We calculated the maximum gap near the Fermi level and change in volume per atom of 9 point defects in crystals that contain aluminium with rev-vdW-DF2 in CP2K. The results are collected in the table.

```
crystal    crystal structure                                               defect  max. gap near the Fermi level (eV)  change in volume (%)
AlB3P4                 P-4m2                                             6.25% Se                                 0.2                  1.27
Al4BSbAs4                 Cm                           Pb-doped, cell of 30 atoms                                 0.2                  2.40
Al3In2As5               Imm2                           Sn-doped, cell of 30 atoms                                 0.3                  1.79
YSc2AlN4                C2/m      12.5% Zr, +1% biaxial strain in the (100) plane                                 0.4                  0.17
LiZrAlPd               F-43m                           Mg-doped, cell of 32 atoms                                 0.4                  1.39
AlSb                  Cmc2_1  12.5% Te, +0.5% biaxial strain in the (11-20) plane                                 0.7                  1.22
Al2AsP                 P-4m2                           Se-doped, cell of 32 atoms                                 1.2                 -0.30
AlAs             zinc blende                           Bi-doped, cell of 54 atoms                                 1.5                  1.30
AlHO2                 Cmc2_1    12.5% Si, +0.8% biaxial strain in the (010) plane                                 4.8                  3.85
```

In this table, the maximum gap near the Fermi level and the change in volume per atom show no clear relation.